Crystals of space group P4/mmm: Fermi velocity, density of states near the Fermi level and degree of spin polarisation near the Fermi level

Listed below are 7 crystals of space group P4/mmm together with their Fermi velocity, density of states near the Fermi level and degree of spin polarisation near the Fermi level. The values come from r2SCAN calculations performed in the unnamed plane-wave code. All calculations start from structures relaxed with PBE. The mean atomic mass requires no calculation beyond the chemical formula of each crystal.

| crystal | mean Fermi velocity (×10⁵ m/s) | mean atomic mass (u) | DOS within 0.2 eV of the Fermi level (states/eV per atom) | degree of spin polarisation (%) |
|---|---|---|---|---|
| CoAu | 5.06 | 128.0 | 0.51 | 51.8 |
| Al2CoPt | 7.54 | 77.0 | 0.27 | 20.4 |
| Fe2NiRu | 2.52 | 67.9 | 0.92 | 46.7 |
| Al2CoRh | 4.84 | 54.0 | 0.27 | 48.5 |
| FeHgPt2 | 4.72 | 161.6 | 0.54 | 58.8 |
| Fe2CoPd | 5.21 | 69.3 | 0.40 | 40.9 |
| Al2CoCu | 7.49 | 44.1 | 0.28 | 3.7 |

Of all entries, FeHgPt2 shows the highest degree of spin polarisation near the Fermi level (58.8 %). At the other end stands Al2CoCu, with 3.7 %. In general, the degree of spin polarisation near the Fermi level falls as the Fermi velocity rises, though not in every case. One departure concerns CoAu and Fe2NiRu. The Fermi velocity is 5.06 ×10⁵ m/s for CoAu and 2.52 ×10⁵ m/s for Fe2NiRu, while the degree of spin polarisation near the Fermi level is 51.8 % and 46.7 % respectively, so the degree of spin polarisation near the Fermi level of CoAu is higher despite the higher Fermi velocity. The 3 crystals that contain aluminium have a mean degree of spin polarisation near the Fermi level of 24.2 %, compared with 49.5 % for the others.